### Results for crystals that contain oxygen: band gap, density and volume per atom

Calculations with PBEsol+D3(BJ) in SIESTA gave the band gap, density and volume per atom of the 12 crystals that contain oxygen shown below. The column of mean atomic mass derives from composition alone.

| crystal | structure | band gap (eV) | density (g/cm³) | volume per atom (Å³) | mean atomic mass (u) |
|---|---|---|---|---|---|
| Si2N2O | Cmc2_1 | 5.4 | 2.9 | 11.6 | 20 |
| Al2O3 | R3m | 4.2 | 3.8 | 9.0 | 20 |
| LiGaO2 | P4/mmm | 0.9 | 5.5 | 8.3 | 27 |
| MgZnO2 | P-4m2 | 2.0 | 4.3 | 11.7 | 30 |
| MgZnO2 | P4/mmm | 1.8 | 5.4 | 9.4 | 30 |
| In2Si2O7 | C2/m | 2.7 | 5.0 | 12.0 | 36 |
| AlGa2InO6 | Cm | 2.2 | 5.6 | 11.1 | 38 |
| LiInO2 | I4_1/amd | 2.0 | 5.9 | 10.8 | 38 |
| Ge3SnO8 | Immm | 0.7 | 6.3 | 10.3 | 39 |
| Ga3InO6 | R3 | 2.0 | 6.7 | 10.4 | 42 |
| LaAlO3 | R-3c | 3.8 | 6.7 | 10.6 | 43 |
| Sr3MgO4 | Pm-3m | 2.2 | 4.8 | 15.2 | 44 |

Where the density is higher, the mean atomic mass is mostly higher too. LiInO2 and Sr3MgO4 depart from this. LiInO2 has the higher density (5.9 g/cm³ against 4.8 g/cm³), yet its mean atomic mass is lower (38 u against 44 u). The lower density of Sr3MgO4 follows from the room its atoms occupy, 15.2 Å³ per atom against 10.8 Å³ for LiInO2. This outweighs their greater mass, since density is mean atomic mass divided by volume per atom. Calculations with PBEsol+D3(BJ) typically give band gaps smaller than those measured.